# Calculated band gap and mean nearest-neighbour distance for crystals of space group Cm that contain bromine

For 8 crystals of space group Cm that contain bromine, the table gives the band gap and mean nearest-neighbour distance calculated with PBE+D3(BJ) in VASP 6.6.1.

| crystal | band gap (eV) | mean nearest-neighbour distance (Å) |
|---|---|---|
| CaMgBr2Cl2 | 4.5 | 2.6125 |
| Be2I3Br | 4.1 | 2.3029 |
| ZnCdBr2Cl2 | 3.1 | 2.5657 |
| AlCuI3Br | 0.6 | 2.6419 |
| Sb4AsTe4Br | 0.3 | 2.9213 |
| InCuI3Br | 0.2 | 2.7239 |
| Bi2Sb2As3Br3 | 0.0 | 2.7514 |
| GaCuI3Br | 0.0 | 2.6695 |

With 2.9213 Å, Sb4AsTe4Br has the largest mean nearest-neighbour distance listed, while Be2I3Br has the smallest at 2.3029 Å. Band gap and mean nearest-neighbour distance tend to move in opposite directions here: a larger mean nearest-neighbour distance mostly comes with a smaller band gap. One exception is Sb4AsTe4Br: its mean nearest-neighbour distance is larger than that of GaCuI3Br (2.9213 Å against 2.6695 Å), yet its band gap is larger (0.3 eV against 0.0 eV). Mean nearest-neighbour distance rises at each step along AlCuI3Br 2.6419 Å, GaCuI3Br 2.6695 Å, InCuI3Br 2.7239 Å, where one element moves down its group. Calculations of this kind do not show whether all of these crystals can be made, and some of them exist only on paper.